For 15 films with (001) faces, the work function, surface energy and mean nearest-neighbour distance were calculated with PBEsol using the unnamed code and are given below.

| crystal | crystal structure | film | work function (eV) | surface energy (J/m²) | mean nearest-neighbour distance (Å) |
|---|---|---|---|---|---|
| TaTeS(001) | I-4m2 | 15.7 Å | 4.74 | 0.425 | 2.549 |
| LaC2(001) | I4/mmm | 13.1 Å | 4.10 | 0.899 | 1.710 |
| YNi(001) | Pnma | 5.4 Å | 3.01 | 1.362 | 2.522 |
| ThN(001) | rock salt | 7.7 Å | 2.17 | 1.371 | 2.495 |
| MgNb2S4(001) | Pnnm | 5.0 Å | 4.53 | 1.556 | 2.403 |
| Ti2AlO5(001) | Cmcm | 19.3 Å | 3.05 | 1.562 | 1.867 |
| CoNiSi2(001) | P2_1 | 4.4 Å | 4.81 | 1.596 | 2.266 |
| Ga4Ru3(001) | C2/m | 14.3 Å | 4.34 | 1.614 | 2.488 |
| AlPd8(001) | I4/mmm | 3.9 Å | 5.12 | 1.942 | 2.585 |
| NiPd(001) | C2/m | 4.3 Å | 5.18 | 2.106 | 2.448 |
| Nb4O5(001) | P4_2/nmc | 9.6 Å | 4.10 | 2.145 | 2.046 |
| Zr2Ag(001) | I4/mmm | 6.0 Å | 3.83 | 2.430 | 2.937 |
| HfPtSi(001) | Pnma | 11.2 Å | 4.17 | 2.626 | 2.538 |
| Al2CoNi(001) | P2_1 | 13.7 Å | 4.52 | 2.729 | 2.367 |
| NbB(001) | Cmcm | 4.7 Å | 3.75 | 3.597 | 2.056 |

Among the crystals listed, NiPd(001) has the largest work function, at 5.18 eV, and ThN(001) the smallest, at 2.17 eV. In the present data, the work function and the mean nearest-neighbour distance are not related in any evident way. Nb4O5(001) and HfPtSi(001) are nearly alike in work function (4.10 eV and 4.17 eV) yet differ clearly in mean nearest-neighbour distance (2.046 Å and 2.538 Å).